# Crystals of space group Im-3m: formation energy and Grüneisen parameter

The data set covers 10 crystals of space group Im-3m. For each crystal it gives formation energy and Grüneisen parameter, calculated with PET-OMAD-S using UPET.

| crystal | formation energy (eV/atom) | Grüneisen parameter at 300 K |
|---|---|---|
| Ti4Be3Ru | -0.2460 | 1.415 |
| Mg4Ag3Au | -0.3351 | 2.139 |
| Sc4Ag3Rh | -0.4455 | 2.144 |
| Ti4BeRu3 | -0.5432 | 1.725 |
| Al4Ru3Os | -0.5579 | 1.802 |
| Sc3ZrRu4 | -0.5775 | 1.674 |
| ScZr3Ru4 | -0.6603 | 1.681 |
| Al3Ru4Si | -0.6937 | 2.002 |
| TiRu4Si3 | -0.8324 | 2.097 |
| Al4RhIr3 | -0.9691 | 2.024 |

Sorting by formation energy gives no clear order in Grüneisen parameter. The 3 crystals that contain aluminium have a mean formation energy of -0.7402 eV/atom. The others have a mean of -0.5200 eV/atom. The formation energy ranges from -0.9691 eV/atom for Al4RhIr3 to -0.2460 eV/atom for Ti4Be3Ru.